The table below lists the volume per atom and formation energy of 12 crystals that contain chromium, all calculated with MACE-MPA-0 in MACE 0.3.16.

| crystal | volume per atom (Å³) | formation energy (eV/atom) |
|---|---|---|
| Cr3Te (Fm-3m) | 13.546 | 0.42 |
| Cr3SiP (P-42_1m) | 13.289 | 0.10 |
| Mn3Zn2Cr3C2 (P-4m2) | 11.677 | −0.01 |
| TaCr2 (P6_3/mmc) | 13.954 | −0.12 |
| CrBe2 (P6_3/mmc) | 8.754 | −0.23 |
| CrS2 (I-42d) | 23.991 | −0.37 |
| CrMoN2 (Pmm2) | 9.098 | −0.39 |
| Cr4InAuS8 (F-43m) | 19.355 | −0.62 |
| Cr4GaCuS8 (F-43m) | 17.818 | −0.69 |
| ZrHfCr2N4 (Pmm2) | 9.998 | −0.90 |
| ZrNbCrN3 (I4mm) | 10.946 | −1.00 |
| Ti3Nb2Cr3N8 (Pm) | 9.448 | −1.05 |

For this set, the formation energy and the volume per atom appear to be unrelated.

Keep in mind that these calculations cannot show whether every crystal listed can actually be made, and some are known only on paper.